# Crystals of space group C2/m: calculated volume per atom, formation energy, density of states near the Fermi level and density

The table lists volume per atom, formation energy, density of states near the Fermi level and density for 11 crystals of space group C2/m, all calculated at the PBE level with VASP 6.6.1.

```json
[
  {"crystal": "Hf4CuAu", "volume per atom (Å³)": 19.7, "formation energy (eV/atom)": -0.30, "DOS within 0.2 eV of the Fermi level (states/eV per atom)": 0.49, "density (g/cm³)": 13.664},
  {"crystal": "TiTa3C4", "volume per atom (Å³)": 11.0, "formation energy (eV/atom)": -0.75, "DOS within 0.2 eV of the Fermi level (states/eV per atom)": 0.31, "density (g/cm³)": 12.063},
  {"crystal": "In2PdPt", "volume per atom (Å³)": 18.8, "formation energy (eV/atom)": -0.32, "DOS within 0.2 eV of the Fermi level (states/eV per atom)": 0.37, "density (g/cm³)": 11.743},
  {"crystal": "Nb2WMo2", "volume per atom (Å³)": 16.7, "formation energy (eV/atom)": -0.06, "DOS within 0.2 eV of the Fermi level (states/eV per atom)": 0.54, "density (g/cm³)": 11.161},
  {"crystal": "TiGa6W", "volume per atom (Å³)": 15.6, "formation energy (eV/atom)": -0.14, "DOS within 0.2 eV of the Fermi level (states/eV per atom)": 0.28, "density (g/cm³)": 8.670},
  {"crystal": "Zn2BeHg2O5", "volume per atom (Å³)": 13.0, "formation energy (eV/atom)": -0.93, "DOS within 0.2 eV of the Fermi level (states/eV per atom)": 0.16, "density (g/cm³)": 7.923},
  {"crystal": "Ge3Sn4", "volume per atom (Å³)": 25.6, "formation energy (eV/atom)": 0.18, "DOS within 0.2 eV of the Fermi level (states/eV per atom)": 0.48, "density (g/cm³)": 6.431},
  {"crystal": "Sr2LaTaP4", "volume per atom (Å³)": 24.5, "formation energy (eV/atom)": -1.03, "DOS within 0.2 eV of the Fermi level (states/eV per atom)": 0.18, "density (g/cm³)": 5.242},
  {"crystal": "ZrTi2MoSi4", "volume per atom (Å³)": 15.9, "formation energy (eV/atom)": -0.53, "DOS within 0.2 eV of the Fermi level (states/eV per atom)": 0.56, "density (g/cm³)": 5.146},
  {"crystal": "Si4Ge3", "volume per atom (Å³)": 19.9, "formation energy (eV/atom)": 0.39, "DOS within 0.2 eV of the Fermi level (states/eV per atom)": 0.34, "density (g/cm³)": 3.944},
  {"crystal": "Mg2TiB6", "volume per atom (Å³)": 9.2, "formation energy (eV/atom)": -0.39, "DOS within 0.2 eV of the Fermi level (states/eV per atom)": 0.24, "density (g/cm³)": 3.232}
]
```

At 13.664 g/cm³, the density of Hf4CuAu is the highest in the set, while Mg2TiB6 sits at the bottom with 3.232 g/cm³. Within this set, the density of states near the Fermi level cannot be read off from the density. Compare Sr2LaTaP4 and ZrTi2MoSi4. Their densities almost match (5.242 g/cm³, 5.146 g/cm³), while their densities of states near the Fermi level differ clearly (0.18 states/eV per atom, 0.56 states/eV per atom).

Volumes from PBE are usually a little larger than measured. Densities are therefore slightly low.